# A table of crystals that contain zinc and their elastic constant C11 and bulk modulus

We calculated the elastic constant C11 and bulk modulus for 9 crystals that contain zinc with PET-MAD-S 1.6 in UPET, and the results are listed below.

| crystal | structure | C11 (GPa) | bulk modulus (GPa) |
|---|---|---|---|
| LaZn3Si2 | P6/mmm | 124.26 | 85 |
| ZnAl7 | R-3m | 130.15 | 84 |
| Y4Zn2CuIr | R-3m | 122.41 | 74 |
| ZnSe | zinc blende | 86.22 | 61 |
| ZnSe | wurtzite | 100.75 | 60 |
| ZnPb2TeSe2 | I4/mmm | 73.89 | 45 |
| Zn3CdTe4 | P3m1 | 72.76 | 44 |
| HgZnTe2 | P6_3mc | 64.89 | 43 |
| K2ZnCdSb2 | P-6m2 | 80.66 | 25 |

Of all the crystals in the table, LaZn3Si2 has the highest bulk modulus, 85 GPa, and K2ZnCdSb2 has the lowest, 25 GPa. Crystals with a higher elastic constant C11 mostly have a higher bulk modulus as well. K2ZnCdSb2 and Zn3CdTe4 go against this. With 80.66 GPa, K2ZnCdSb2 has the higher elastic constant C11 (for Zn3CdTe4 it is 72.76 GPa), but the bulk modulus of K2ZnCdSb2, 25 GPa, is lower than that of Zn3CdTe4, 44 GPa. The 3 crystals that contain tellurium have a mean bulk modulus of 44 GPa. For the others, the mean is 65 GPa.